Calculated density and volume per atom of elemental crystals

You'll find 8 elemental crystals listed below together with their density and volume per atom, each calculated with PBEsol using VASP 6.6.1.

```
crystal  structure  density (g/cm³)  volume per atom (Å³)
Ca           Pm-3m              1.6                 41.78
Pr             bcc              5.3                 44.39
Ga          P6/mmm              6.4                 18.15
La           Pm-3m              6.8                 33.74
Cr             fcc              7.6                 11.43
Mn          I4/mmm              8.8                 10.34
Ru             P-1             12.7                 13.25
Pt           Pm-3n             20.8                 15.59
```

Of all the crystals here, Pr has the largest volume per atom (44.39 Å³) and Mn the smallest (10.34 Å³). The table suggests that the volume per atom tends to be smaller in crystals whose density is higher, at least as a rule.

The trend breaks down for Pt and Cr. Although Pt has the higher density of the two (20.8 g/cm³ and 7.6 g/cm³), its volume per atom is larger than that of Cr (15.59 Å³ and 11.43 Å³). Pt is the denser of the two even though it has the larger volume per atom. The reason is that its atoms are heavier on average, 195.08 u against 52.00 u for Cr.